# Values of ionisation energy and band gap in films with (11-20) faces

The 13 films with (11-20) faces in the table below were calculated with PBE+D4 in VASP, and for each we give the ionisation energy and band gap. We used structures that had previously been relaxed with PBEsol.

```
crystal          crystal structure    film  ionisation energy (eV)  band gap (eV)
Ca2BrN(11-20)                 R-3m   5.5 Å                     2.9           0.58
LiInAsCl(11-20)                R3m   6.3 Å                     5.0           1.08
GaInAsP(11-20)                P3m1   4.1 Å                     5.5           1.74
CaAl2Si2(11-20)              P-3m1   8.3 Å                     3.9           0.39
KNaI2(11-20)                  R-3m   9.4 Å                     5.5           3.45
MgCdTe2(11-20)                 R3m   4.6 Å                     5.6           2.42
BaSrNF(11-20)                  R3m   5.8 Å                     2.2           0.34
GaAs(11-20)               wurtzite  12.0 Å                     5.0           1.13
InN(11-20)                wurtzite   7.1 Å                     5.3           0.55
Al2GaP2N(11-20)               P3m1   3.6 Å                     5.6           1.85
In2AsP(11-20)                  R3m   4.2 Å                     5.2           1.64
GaAlAs2(11-20)                P3m1   6.0 Å                     5.4           0.84
MgCdSeS(11-20)                 R3m   4.2 Å                     6.2           2.64
```

The band gap ranges from 0.34 eV for BaSrNF(11-20) to 3.45 eV for KNaI2(11-20). Crystals with a larger band gap tend to have a higher ionisation energy as well, though not necessarily without exceptions. Compare LiInAsCl(11-20) and InN(11-20). LiInAsCl(11-20) has the larger band gap, 1.08 eV against 0.55 eV, yet the ionisation energy of LiInAsCl(11-20), at 5.0 eV, is lower than the 5.3 eV of InN(11-20).